Crystals of space group P4/mmm: volume per atom, band gap and density

For 11 crystals of space group P4/mmm, the volume per atom, band gap and density were calculated with revPBE. The calculations were run in Quantum ESPRESSO 7.5, and the results are collected in the table below.

| crystal | volume per atom (Å³) | band gap (eV) | density (g/cm³) |
|---|---|---|---|
| MgZnO2 | 10.119 | 1.5 | 4.99 |
| Ca2TaAlO6 | 11.961 | 1.9 | 5.33 |
| TaAlGe2O6 | 11.842 | 1.4 | 6.30 |
| LaYGa2O6 | 11.853 | 3.0 | 6.49 |
| TaAlSn2O6 | 12.456 | 1.3 | 7.22 |
| Ba2TaAlO6 | 13.289 | 1.1 | 7.23 |
| ZrHfC2 | 12.944 | 0.0 | 9.42 |
| TaAl | 16.941 | 0.0 | 10.19 |
| HfNbC2 | 11.992 | 0.0 | 10.23 |
| HfTaC2 | 11.920 | 0.0 | 13.35 |
| PdPt | 15.618 | 0.0 | 16.03 |

Where the band gap is larger, the density is mostly lower. LaYGa2O6 and MgZnO2 run against this tendency. LaYGa2O6 has the larger band gap (3.0 eV against 1.5 eV), yet its density is higher (6.49 g/cm³ against 4.99 g/cm³). The density ranges from 4.99 g/cm³ for MgZnO2 to 16.03 g/cm³ for PdPt.

Volumes calculated with revPBE are usually slightly larger than measured. This makes the densities slightly too low.